Calculated volume per atom and density for crystals of space group P4/mmm

For 10 crystals of space group P4/mmm, volume per atom and density as calculated with r2SCAN using the unnamed plane-wave code. Mean atomic mass comes from the formula alone.

| crystal | mean atomic mass (u) | volume per atom (Å³) | density (g/cm³) |
|---|---|---|---|
| MnNi2PtMo4 | 94 | 13.502 | 11.55 |
| Ir5Si3Ge2 | 119 | 13.761 | 14.37 |
| TaW | 182 | 16.848 | 17.98 |
| Y2Sc5AlN8 | 34 | 11.944 | 4.71 |
| MgTi6AlC2 | 36 | 14.870 | 4.05 |
| Ca2ZrTiO6 | 32 | 12.660 | 4.13 |
| AlPt | 111 | 14.418 | 12.79 |
| Sc2PtIr | 119 | 17.130 | 11.57 |
| FeCoSi4 | 38 | 12.621 | 4.98 |
| ZrAl6W | 55 | 16.007 | 5.67 |

Volume per atom and mean atomic mass tend to rise together in this table. An exception is MgTi6AlC2: its volume per atom is larger than that of MnNi2PtMo4 (14.870 Å³ against 13.502 Å³), yet its mean atomic mass is lower (36 u against 94 u). Volume per atom is largest for Sc2PtIr (17.130 Å³) and smallest for Y2Sc5AlN8 (11.944 Å³).